## Crystals that contain arsenic: calculated mean nearest-neighbour distance, formation energy, maximum zone-centre phonon frequency without LO shift and Poisson's ratio

This table contains 11 crystals that contain arsenic. Their mean nearest-neighbour distance, formation energy, maximum zone-centre phonon frequency without LO shift and Poisson's ratio were computed in UPET 0.3.1 with PET-OMat-S.

| crystal | mean nearest-neighbour distance (Å) | formation energy (eV/atom) | max. phonon at Γ, no LO shift (cm⁻¹) | Poisson's ratio |
|---|---|---|---|---|
| B5Sb3As2 (R3m) | 2.17 | 0.28 | 669.20 | 0.1731 |
| Ga2SbAs (Pmn2_1) | 2.54 | -0.22 | 242.60 | 0.2337 |
| Ga4Sb2AsP (Cm) | 2.50 | -0.22 | 323.52 | 0.2340 |
| ZnSiAsP (Cc) | 2.33 | -0.26 | 460.95 | 0.2353 |
| Al4Ga3Sb5As2 (R3m) | 2.61 | -0.17 | 324.00 | 0.2541 |
| Al5As4P (Imm2) | 2.44 | -0.51 | 413.38 | 0.2561 |
| Al3In2As5 (R3m) | 2.51 | -0.35 | 360.48 | 0.2655 |
| GaIn2Sb2As (Pmn2_1) | 2.66 | -0.16 | 226.19 | 0.2709 |
| Cs3SbAsBr9 (P3m1) | 2.96 | -1.30 | 217.70 | 0.2804 |
| AlInBiAs (Pmm2) | 2.65 | -0.09 | 293.38 | 0.2933 |
| HgAsSe2 (R-3m) | 2.83 | -0.05 | 179.82 | 0.3949 |

The largest mean nearest-neighbour distance in the table is found for Cs3SbAsBr9 (2.96 Å), the smallest for B5Sb3As2 (2.17 Å). Crystals with a higher maximum zone-centre phonon frequency without LO shift tend to have a smaller mean nearest-neighbour distance. One exception is given by Al4Ga3Sb5As2, whose maximum zone-centre phonon frequency without LO shift (324.00 cm⁻¹) is higher than that of Ga2SbAs (242.60 cm⁻¹) while its mean nearest-neighbour distance (2.61 Å) is larger than that of Ga2SbAs (2.54 Å).